Calculated values of basal-plane lattice thermal conductivity at 300 K, Debye temperature and band gap for crystals that contain magnesium

For 8 crystals that contain magnesium I calculated the basal-plane lattice thermal conductivity at 300 K, Debye temperature and band gap with PBEsol, running the calculations in Quantum ESPRESSO 7.5. The results are in the table that follows.

| crystal | structure | basal-plane lattice thermal conductivity at 300 K (W/(m K)) | elastic Debye temperature (K) | band gap (eV) |
|---|---|---|---|---|
| MgAlInO4 | R3m | 26.1 | 552 | 2.58 |
| MgAl2C2 | P-3m1 | 20.8 | 826 | 1.66 |
| Mg2ZnO3 | I4/mmm | 20.5 | 734 | 2.37 |
| Mg3BN3 | P4/mmm | 18.1 | 645 | 0.19 |
| MgTe | wurtzite | 8.2 | 179 | 2.39 |
| KMgAs | P4/nmm | 5.1 | 283 | 1.21 |
| MgCdTe2 | P-4m2 | 5.1 | 168 | 1.41 |
| NaMgAs | P4/nmm | 2.7 | 310 | 0.99 |

I find the highest Debye temperature for MgAl2C2, 826 K, and the lowest for MgCdTe2, 168 K. As a tendency, the basal-plane lattice thermal conductivity at 300 K and the Debye temperature rise together in this table. MgAlInO4 and Mg2ZnO3 go against this: with 26.1 W/(m K) against 20.5 W/(m K), MgAlInO4 has the higher basal-plane lattice thermal conductivity at 300 K, while its Debye temperature (552 K) is lower than that of Mg2ZnO3 (734 K). The same kind of exception occurs with MgTe and NaMgAs. Although MgTe has a higher basal-plane lattice thermal conductivity at 300 K (8.2 W/(m K), versus 2.7 W/(m K) for NaMgAs), its Debye temperature is lower, namely 179 K versus 310 K. Band gaps calculated with PBEsol are usually smaller than measured ones.